We calculated the densities of states near the Fermi level of 9 crystals of two elements with PBE+D3(BJ), using Quantum ESPRESSO, and the results are listed below. Structure relaxation was done beforehand, using PBE. The mean atomic mass does not come out of the calculations but follows from the chemical formula.

```
crystal           mean atomic mass (u)  DOS within 0.2 eV of the Fermi level (states/eV per atom)
In3Ag7 (C2)                      110.0                                                       0.26
In3Cu7 (C2)                       78.9                                                       0.27
CuAu5 (R32)                      174.7                                                       0.32
In3Ag7 (P3m1)                    110.0                                                       0.35
Al2In (I4/mmm)                    56.3                                                       0.42
CaGe2 (Cmmm)                      61.8                                                       0.42
LiHg (WC type)                   103.8                                                       0.43
CdTe (rock salt)                 120.0                                                       0.45
InAs (rock salt)                  94.9                                                       0.60
```

We do not see any clear link between density of states near the Fermi level and mean atomic mass for these crystals. The highest density of states near the Fermi level in the table belongs to InAs (0.60 states/eV per atom). The lowest density of states near the Fermi level belongs to In3Ag7 (C2) (0.26 states/eV per atom).